The table lists Fermi velocity and density for 13 crystals that contain silver, calculated with LDA in VASP 6.6.1.

```
crystal           mean Fermi velocity (×10⁵ m/s)  density (g/cm³)
Cu2AgSn (F-43m)                            12.20            9.770
AgAuSb2 (Cmmm)                             12.14           10.572
InAg (P4/mmm)                              11.69            9.701
Li2InAg (F-43m)                            10.58            6.039
In2AgAu (Cmmm)                             10.43           11.032
InCuAgSn (P3m1)                             9.88            8.364
Ag3Pd (Cmmm)                                8.87           11.518
AgMo (P4/mmm)                               6.13           11.006
AgPt (P4/mmm)                               5.51           16.365
MnAlAgPt (F-43m)                            5.37           11.148
AgAuSeS (R3m)                               4.90            7.641
ScAg (CsCl type)                            4.34            6.804
NiAgRu2 (P4/mmm)                            3.27           11.671
```

Sorting by density gives no recognisable pattern in Fermi velocity. In2AgAu (11.032 g/cm³) and MnAlAgPt (11.148 g/cm³) are close in density, yet their Fermi velocity is 10.43 ×10⁵ m/s and 5.37 ×10⁵ m/s.